The table lists the interlayer binding energy and mean nearest-neighbour distance of 6 sheets that contain bromine. All values were calculated with rev-vdW-DF2 in VASP 6.6.1.

```
crystal	form	binding energy of the two layers (J/m²)	mean nearest-neighbour distance (Å)
Ag2IBr	turned 180°, I over a hollow	0.2197	2.78
PbBr2	parallel, Br over a deeper Br	0.1703	3.06
FeBr2	parallel, Br over a deeper Br	0.2352	2.60
CoBr2	parallel, Br over Co	0.2330	2.57
GeIBr	parallel, I over Ge	0.2042	2.90
CdBr2	parallel, Br over a deeper Br	0.1949	2.80
```

No crystal in the table has an interlayer binding energy above that of FeBr2, which is 0.2352 J/m². No crystal has one below that of PbBr2, which is 0.1703 J/m². Compare the mean nearest-neighbour distance with the interlayer binding energy. Where the mean nearest-neighbour distance is larger, the interlayer binding energy tends to be lower. An exception is FeBr2. Its mean nearest-neighbour distance of 2.60 Å is larger than the 2.57 Å of CoBr2. Its interlayer binding energy of 0.2352 J/m² is higher than the 0.2330 J/m² of CoBr2.